Density of states near the Fermi level and work function of films with (001) faces

Listed here are 15 films with (001) faces with their density of states near the Fermi level and work function, calculated at the LDA level using GPAW. The crystal structures were relaxed beforehand with a different method, PBEsol.

```
crystal        crystal structure                     film  DOS within 0.2 eV of the Fermi level (states/eV per atom)  work function (eV)
Ni(001)                      fcc                    8.7 Å                                                       1.74                 5.3
Hf2PtSi3(001)                  –   8 Å, Pt at the surface                                                       0.71                 5.0
MnAlGe(001)               P4/nmm                   11.7 Å                                                       0.71                 4.7
ZrGaH3(001)                 Cmcm                    5.5 Å                                                       0.27                 4.5
Al(001)                      fcc                   10.0 Å                                                       0.47                 4.5
Ta2NbSi6(001)               C222                   19.7 Å                                                       0.57                 4.4
TiSi(001)                      –  10 Å, Si at the surface                                                       0.85                 4.3
Al4InCo(001)                   –  13 Å, In at the surface                                                       0.56                 4.3
Hf2Au(001)                I4/mmm                   11.5 Å                                                       1.38                 4.3
ZrAg(001)                 P4/nmm                   13.1 Å                                                       0.99                 4.2
V(001)                       bcc                    7.4 Å                                                       1.10                 4.0
NbC(001)               rock salt                    4.4 Å                                                       0.38                 3.7
Li(001)                      fcc                    6.5 Å                                                       0.57                 3.0
LiCoAs(001)               P4/nmm                    6.1 Å                                                       0.79                 2.9
Ba2RuO4(001)              I4/mmm                   20.0 Å                                                       0.58                 2.3
```

The density of states near the Fermi level ranges from 0.27 states/eV per atom for ZrGaH3(001) to 1.74 states/eV per atom for Ni(001). No clear trend links the densities of states near the Fermi level in the table to the work functions.